Calculated band gaps of crystals of space group I4_1/a that contain oxygen

The table lists the band gaps of 8 crystals of space group I4_1/a that contain oxygen, which I calculated with PBE in SIESTA. I used structures that had been relaxed beforehand with PBEsol. Only the mean atomic mass is not a calculated quantity here, since it follows from the formula.

\begin{tabular}{lrr}
\hline
crystal & band gap (eV) & mean atomic mass (u) \\
\hline
CaMoO4 & 3.3 & 33.34 \\
ZrHfO4 & 4.3 & 55.62 \\
HfGeO4 & 4.2 & 52.52 \\
BiVO4 & 2.1 & 53.99 \\
LaNbO4 & 4.1 & 49.30 \\
ZrGeO4 & 3.8 & 37.98 \\
WPbO4 & 3.1 & 75.84 \\
KRuO4 & 0.0 & 34.03 \\
\hline
\end{tabular}

The largest band gap I found is that of ZrHfO4 (4.3 eV). The smallest band gap is that of KRuO4 (0.0 eV). Knowing the band gap of a crystal here says little about its mean atomic mass.

I expect the PBE band gaps to be somewhat small, since they are usually below measured ones.